The following table contains calculated mean nearest-neighbour distance and net spin moment per atom for 9 films with (100) faces. The calculations were done with r2SCAN in VASP 6.6.1.

| crystal | crystal structure | film | mean nearest-neighbour distance (Å) | net moment per atom (μB) |
|---|---|---|---|---|
| TiNbO4(100) | I-4m2 | 5.9 Å | 1.9022 | 0.08 |
| NaNiO2(100) | C2/m | 10.0 Å | 1.9739 | 0.25 |
| VO2(100) | P4_2/mnm | 9.1 Å | 1.8364 | 0.33 |
| NbVO4(100) | P-42_1m | 4.7 Å | 1.8625 | 0.33 |
| NbCrO4(100) | I-4m2 | 5.8 Å | 1.8930 | 0.49 |
| CrO2(100) | P4_2/mnm | 6.6 Å | 1.8380 | 0.67 |
| Ni4Pd(100) | C2/m | 10.8 Å | 2.4267 | 0.69 |
| CsCrCl3(100) | C2/m | 18.6 Å | 2.6360 | 0.80 |
| MnSeO3(100) | Pnma | 12.0 Å | 1.8091 | 1.00 |

I obtain the largest net spin moment per atom for MnSeO3(100), with 1.00 μB, and the smallest for TiNbO4(100), with 0.08 μB. In this table I see no clear relation between the net spin moment per atom and the mean nearest-neighbour distance.